Calculated maximum shift of a host atom, maximum atomic spin moment and defect formation energy of gallium vacancies

This section collects the maximum shift of a host atom, maximum atomic spin moment and defect formation energy of 8 gallium vacancies. Every value was obtained from PBEsol calculations carried out in GPAW.

| crystal | crystal structure | defect | max. shift of a host atom (Å) | max. spin moment of an atom (μB) | defect formation energy (eV) |
|---|---|---|---|---|---|
| Ga2CS | R3m | Ga vacancy (3-fold site), cell of 27 atoms | 0.303 | 0.247 | 5.1 |
| Al3Ga4As7 | R3m | Ga vacancy (site 4 of 4), cell of 41 atoms | 0.300 | 0.096 | 3.4 |
| Ga2SeS | – | Ga vacancy (next to 1 Ga and 3 S), sheet, cell of 35 atoms | 1.356 | 0.052 | 2.3 |
| Ga2CdSe4 | I-4 | Ga vacancy (site 1 of 2), cell of 34 atoms | 0.947 | 0.198 | 3.4 |
| Mn3Ga | I4/mmm | Ga vacancy, cell of 31 atoms | 0.084 | 2.672 | 3.1 |
| GaS | – | Ga vacancy, sheet, cell of 35 atoms | 1.296 | 0.139 | 1.7 |
| Ga2Se3 | Cc | Ga vacancy (site 2 of 2), cell of 29 atoms | 1.049 | 0.138 | 1.4 |
| MnGa2S4 | I-4 | Ga vacancy (site 1 of 2), cell of 34 atoms | 0.089 | 4.036 | 3.7 |

The maximum shift of a host atom ranges from 0.084 Å for the Ga vacancy in Mn3Ga to 1.356 Å for the Ga vacancy in Ga2SeS. Sorting the crystals by maximum shift of a host atom reveals a general tendency for the maximum atomic spin moment to be smaller where the maximum shift of a host atom is larger. The trend does not hold for every pair. For the Ga vacancy in Ga2CdSe4 the maximum shift of a host atom is 0.947 Å, larger than the 0.300 Å of the Ga vacancy in Al3Ga4As7, but the maximum atomic spin moment of the Ga vacancy in Ga2CdSe4 is 0.198 μB, which is larger than the 0.096 μB found for the Ga vacancy in Al3Ga4As7. For the 3 crystals that contain selenium, the maximum shift of a host atom averages 1.117 Å. The remaining entries average 0.414 Å.